This table gives the Young's modulus and Debye temperature for 14 crystals that contain oxygen. The values come from calculations with SevenNet-0+D3(BJ), done in SevenNet. The mean atomic mass in the table was not calculated. It is taken from the formula.

| crystal | structure | Young's modulus (GPa) | mean atomic mass (u) | elastic Debye temperature (K) |
|---|---|---|---|---|
| LuGaO3 | C2/m | 141.8 | 58.5 | 379.2 |
| SrZr2PbO6 | Cmmm | 204.8 | 57.3 | 473.7 |
| InAsO4 | P3_121 | 21.9 | 42.3 | 179.2 |
| Cd2SiGeO6 | R3 | 138.4 | 42.2 | 426.4 |
| MgSiO3 | C2/m | 199.7 | 20.1 | 758.2 |
| KScSn2O6 | Amm2 | 146.2 | 41.7 | 462.4 |
| RbK3Ni2O4 | Amm2 | 35.8 | 38.4 | 255.6 |
| SrTeO3 | P2_1/m | 53.2 | 52.6 | 256.3 |
| ZrGeO4 | Cmmm | 253.6 | 38.0 | 620.8 |
| KLaSn2O6 | P4/mmm | 192.1 | 51.1 | 482.2 |
| AlInO3 | Cm | 139.3 | 38.0 | 462.1 |
| ScInO3 | R3m | 143.4 | 41.6 | 450.0 |
| Sc2CdO4 | spinel | 134.3 | 38.0 | 457.2 |
| KTaO3 | R-3 | 81.8 | 53.6 | 309.9 |

The Debye temperature ranges from 179.2 K for InAsO4 to 758.2 K for MgSiO3. In most cases, a higher Debye temperature goes with a higher Young's modulus. Sc2CdO4 does not fit the pattern when set beside LuGaO3. Its Debye temperature is higher (457.2 K against 379.2 K). Its Young's modulus is lower (134.3 GPa against 141.8 GPa). Likewise, AlInO3 has a higher Debye temperature than ScInO3 (462.1 K and 450.0 K). Its Young's modulus does not follow. It is lower, with 139.3 GPa for AlInO3 and 143.4 GPa for ScInO3.